The table lists the density of states near the Fermi level, degree of spin polarisation near the Fermi level, Fermi velocity and net spin moment per atom of 7 crystals that contain copper, calculated with LDA in SIESTA. Crystal structures were relaxed beforehand with PBE.

| crystal | structure | DOS within 0.2 eV of the Fermi level (states/eV per atom) | degree of spin polarisation (%) | mean Fermi velocity (×10⁵ m/s) | net moment per atom (μB) |
|---|---|---|---|---|---|
| CoCu2Pt | Cmmm | 1.24 | 71 | 2.5 | 0.5 |
| CoNi2Cu | Cmmm | 1.35 | 72 | 2.2 | 0.7 |
| MnZn2Cu | P4/mmm | 0.51 | 35 | 5.1 | 0.7 |
| CoNiCu2 | Cmmm | 1.30 | 67 | 2.3 | 0.5 |
| CoCuPt2 | Pmmm | 0.97 | 58 | 3.2 | 0.6 |
| CoNiCu | Fmm2 | 1.33 | 72 | 2.4 | 0.7 |
| NiCuRh | I4mm | 1.44 | 30 | 2.5 | 0.4 |

MnZn2Cu has the highest Fermi velocity in the table (5.1 ×10⁵ m/s), and CoNi2Cu has the lowest Fermi velocity (2.2 ×10⁵ m/s). A higher degree of spin polarisation near the Fermi level is mostly accompanied by a lower Fermi velocity. Compared with NiCuRh, CoCuPt2 has a higher degree of spin polarisation near the Fermi level (58 % against 30 %), while its Fermi velocity is higher (3.2 ×10⁵ m/s against 2.5 ×10⁵ m/s).